Below are 12 crystals that contain oxygen, each with its effective electron mass, band gap, mean nearest-neighbour distance and density as calculated with r2SCAN in the unnamed plane-wave code.

| crystal | structure | electron mass (mₑ) | band gap (eV) | mean nearest-neighbour distance (Å) | density (g/cm³) |
|---|---|---|---|---|---|
| Mg2ZnCd3O6 | Cm | 0.193 | 0.8 | 2.034 | 5.437 |
| ZnGaTlO4 | R3m | 0.175 | 0.9 | 1.995 | 7.834 |
| YGaIn2O6 | P-6m2 | 0.245 | 2.0 | 2.077 | 6.136 |
| SrCaSn2O6 | P4/mmm | 0.236 | 2.4 | 2.181 | 5.815 |
| K5Li3O4 | P-43m | 0.463 | 2.6 | 2.549 | 2.209 |
| ZrSiGeSnO8 | P-1 | 0.383 | 3.2 | 1.855 | 5.862 |
| SiGeO4 | Pmn2_1 | 0.404 | 3.9 | 1.808 | 5.341 |
| Mg2ZrO4 | I-42d | 0.464 | 4.4 | 1.967 | 3.570 |
| ZrHfSiGeO8 | I-4 | 2.353 | 4.8 | 1.781 | 6.828 |
| Sr2ZrSnO6 | I4/m | 0.536 | 4.8 | 2.170 | 5.879 |
| BeAl2O4 | P2_1/m | 0.446 | 5.2 | 1.702 | 2.926 |
| SiO2 | P6_322 | 0.570 | 6.2 | 1.606 | 2.120 |

Crystals with a larger band gap mostly have a larger effective electron mass too. SiGeO4 and K5Li3O4 go against this. SiGeO4 has the larger band gap, 3.9 eV to 2.6 eV, while its effective electron mass of 0.404 mₑ is smaller than the 0.463 mₑ of K5Li3O4.